Crystals of space group R-3m that contain carbon and their formation energy and volume per atom

I calculated the formation energy and volume per atom of 8 crystals of space group R-3m that contain carbon with r2SCAN, running VASP, and set out the values in the table below.

| crystal | formation energy (eV/atom) | volume per atom (Å³) |
|---|---|---|
| Y2C | −0.479 | 23.157 |
| BaCN2 | −0.994 | 20.437 |
| SrCN2 | −1.041 | 17.247 |
| CaCN2 | −1.080 | 14.561 |
| Sn4C3O | 0.701 | 14.100 |
| Hf2Ti6C5 | −0.887 | 12.974 |
| BaMgC2O6 | −2.365 | 12.089 |
| Al8C5 | 0.080 | 11.945 |

For these crystals, volume per atom and formation energy seem to vary independently of one another. Along CaCN2 14.561 Å³, SrCN2 17.247 Å³, BaCN2 20.437 Å³, with one element replaced by the next one down its group each time, the volume per atom increases without interruption.